The table below gives the minimum direct gap, ionisation energy and electron affinity of 9 films with (11-20) faces that contain silicon, all calculated with r2SCAN in the unnamed code.

| crystal | crystal structure | film | minimum direct gap (eV) | ionisation energy (eV) | electron affinity (eV) |
|---|---|---|---|---|---|
| Y2Sc2Si3(11-20) | P-6m2 | 4.7 Å | 0.21 | 3.501 | 3.291 |
| Ti2Pt2SiGe(11-20) | R3m | 10.4 Å | 0.21 | 4.334 | 4.123 |
| SnGeSiC(11-20) | R3m | 7.5 Å | 0.44 | 4.719 | 4.382 |
| Si2GeC(11-20) | P3m1 | 6.8 Å | 0.65 | 4.624 | 4.349 |
| Al8SiGeC4(11-20) | – | 7 Å, Ge at the surface | 0.70 | 4.257 | 3.796 |
| Si3Ge(11-20) | R3m | 11.6 Å, H-capped | 1.15 | 4.697 | 3.543 |
| Si(11-20) | P6_3/mmc | 15.3 Å, H-capped | 1.40 | 4.646 | 3.532 |
| Si2GeSn(11-20) | R3m | 8.3 Å, H-capped | 1.43 | 4.706 | 3.274 |
| SiGe(11-20) | P-6m2 | 5.9 Å, H-capped | 2.84 | 5.232 | 3.024 |

On the whole, the minimum direct gap is larger where the ionisation energy is higher. The tendency does not hold for SnGeSiC(11-20) and Si(11-20). With an ionisation energy of 4.719 eV, SnGeSiC(11-20) exceeds Si(11-20) (4.646 eV), while its minimum direct gap of 0.44 eV is smaller than the 1.40 eV of Si(11-20). Of the crystals listed, SiGe(11-20) has the highest ionisation energy, at 5.232 eV, and Y2Sc2Si3(11-20) the lowest, at 3.501 eV.